Scope: 11 crystals of space group Fm-3m. Quantities: volume per atom, elastic constant C44 and shear modulus. All were calculated with LDA in VASP 6.6.1. Volumes from LDA usually come out slightly below measured values, and densities slightly above. These calculations do not show whether all of these crystals can be made. Some exist only on paper.

| crystal | volume per atom (Å³) | C44 (GPa) | shear modulus (GPa) |
|---|---|---|---|
| Cs2TeCl6 | 28.5 | 11.95 | 9.7 |
| Rb2TeCl6 | 26.8 | 12.34 | 10.1 |
| Tl2TeCl6 | 25.7 | 11.27 | 10.2 |
| Na3Sb | 24.5 | 29.05 | 13.1 |
| Cs2NaBiF6 | 17.8 | 18.19 | 22.4 |
| Cs2NaFeF6 | 15.2 | 29.14 | 26.8 |
| Li3Zn | 14.8 | 24.44 | 10.4 |
| Cs2NaAlF6 | 14.7 | 32.11 | 24.1 |
| LiPt7 | 14.4 | 122.27 | 100.3 |
| BaSrHf2O6 | 13.7 | 92.51 | 113.1 |
| BaSrTi2O6 | 11.9 | 126.67 | 125.2 |

In most cases, a larger volume per atom goes with a lower shear modulus. The trend fails for Cs2NaBiF6 and Li3Zn. Of the two, Cs2NaBiF6 has the larger volume per atom, at 17.8 Å³ against 14.8 Å³. Yet its shear modulus of 22.4 GPa is higher than the 10.4 GPa of Li3Zn.